Table of density, volume per atom and formation energy for crystals of space group Immm that contain phosphorus

Below are 9 crystals of space group Immm that contain phosphorus with their density, volume per atom and formation energy. All values are calculated, with PBE in VASP.

| crystal | density (g/cm³) | volume per atom (Å³) | formation energy (eV/atom) |
|---|---|---|---|
| Sc2AlP3 | 3.211 | 18.087 | -1.036 |
| Cs2NbAsP | 4.047 | 38.130 | -0.049 |
| RuP2 | 6.002 | 15.033 | -0.231 |
| Cs2HfAsP | 4.454 | 41.028 | -0.232 |
| Cs2TiAsP | 2.733 | 50.976 | -0.272 |
| Cs2ZrAsP | 3.700 | 41.547 | -0.268 |
| TaNb2P3 | 7.729 | 16.460 | -0.558 |
| AlIn5P6 | 5.196 | 20.957 | 0.205 |
| Cs2TaAsP | 4.802 | 38.225 | -0.007 |

I find that a higher density usually goes with a smaller volume per atom here. One deviation concerns Cs2HfAsP and Sc2AlP3: with 4.454 g/cm³ against 3.211 g/cm³, Cs2HfAsP has the higher density, yet its volume per atom, 41.028 Å³, is larger than the 18.087 Å³ of Sc2AlP3. I find Cs2HfAsP to be denser than Sc2AlP3 despite its larger volume per atom. Its atoms are heavier on average (110 u against 35 u), and that accounts for the difference.